Computed change in volume per atom and distance to the site's neighbours across point defects in crystals that contain indium

Below are the change in volume per atom and distance to the site's neighbours for 8 point defects in crystals that contain indium, calculated with PBE as implemented in GPAW.

```json
[
  {"crystal": "GaInAs2", "crystal structure": "P-4m2", "defect": "25% Ge", "change in volume (%)": 0.3, "mean distance to neighbours (Å)": 2.58},
  {"crystal": "LaNbInC", "crystal structure": "P6_3mc", "defect": "25% Al", "change in volume (%)": -1.5, "mean distance to neighbours (Å)": 3.38},
  {"crystal": "AlIn7As6P2", "crystal structure": "Pm", "defect": "8.33% Ge", "change in volume (%)": -0.1, "mean distance to neighbours (Å)": 2.65},
  {"crystal": "AlGaInAs3", "crystal structure": "P3m1", "defect": "25% Zn", "change in volume (%)": -0.6, "mean distance to neighbours (Å)": 2.49},
  {"crystal": "InSb", "crystal structure": "Cmc2_1", "defect": "25% Ti, +3.6% biaxial strain in the (11-20) plane", "change in volume (%)": -2.6, "mean distance to neighbours (Å)": 2.81},
  {"crystal": "InAlN2", "crystal structure": "P3m1", "defect": "25% O, +1% biaxial strain in the (0001) plane", "change in volume (%)": 3.1, "mean distance to neighbours (Å)": 2.16},
  {"crystal": "LuInAu2", "crystal structure": "Heusler", "defect": "Ga-doped, cell of 32 atoms", "change in volume (%)": -0.7, "mean distance to neighbours (Å)": 2.93},
  {"crystal": "In4As3P", "crystal structure": "P-42m", "defect": "16.7% S, +1.6% biaxial strain in the (001) plane", "change in volume (%)": 0.3, "mean distance to neighbours (Å)": 2.71}
]
```

The distance to the site's neighbours and the change in volume per atom broadly run against each other here: where the first is larger, the second is usually smaller. The trend breaks for In4As3P with 16.7% S relative to AlGaInAs3 with 25% Zn, where a larger distance to the site's neighbours (2.71 Å rather than 2.49 Å) comes with a change in volume per atom that is larger, namely 0.3 % rather than -0.6 %.

Looking at the change in volume per atom, the extremes are InAlN2 with 25% O at 3.1 % and InSb with 25% Ti at -2.6 %. Splitting the table, the 3 crystals that contain aluminium come to a mean change in volume per atom of 0.8 %, and the others to -0.8 %.